**Crystals that contain gallium: band gaps**

The values of band gaps in the table come from G0W0@PBEsol calculations in VASP on 15 crystals that contain gallium. A relaxation with PBEsol precedes these calculations and fixes the structures. The column for mean atomic mass follows directly from each formula and involves no calculation of the crystal. The calculations do not tell whether each of these crystals can actually be made. Some of them exist only on paper.

| crystal | band gap (eV) | mean atomic mass (u) |
|---|---|---|
| AlGaIn2O6 (P-6m2) | 3.52 | 42 |
| Ga2InN3 (P3m1) | 1.08 | 49 |
| AlGaB2N4 (Amm2) | 4.43 | 22 |
| AlGa2As3 (Imm2) | 1.68 | 65 |
| Al2Ga4SbAs5 (Pm) | 0.95 | 69 |
| GaP (wurtzite) | 2.10 | 50 |
| Ga2AsP (R3m) | 1.79 | 61 |
| Ga2HgSe2 (R-3m) | 1.73 | 100 |
| Y2AlGaO6 (P-6m2) | 4.88 | 37 |
| GaBP2O8 (P-4) | 8.59 | 23 |
| Ga2AsP (Cm) | 1.61 | 61 |
| GaAl3As4 (P3m1) | 1.87 | 56 |
| GaAgO2 (R-3m) | 1.71 | 52 |
| Ga4As2BrCl (Pm) | 1.31 | 68 |
| Ga2AsP (P-4m2) | 1.54 | 61 |

Crystals with a higher mean atomic mass mostly have a smaller band gap. Ga2HgSe2 and Ga2InN3 run against this tendency: Ga2HgSe2 has the higher mean atomic mass of the two (100 u against 49 u), yet its band gap, 1.73 eV, is larger than that of Ga2InN3, 1.08 eV. For the 4 crystals that contain oxygen, the mean band gap is 4.67 eV, while the remaining crystals average 1.83 eV. The table places GaBP2O8 at the top in band gap, with 8.59 eV, and Al2Ga4SbAs5 at the bottom, with 0.95 eV.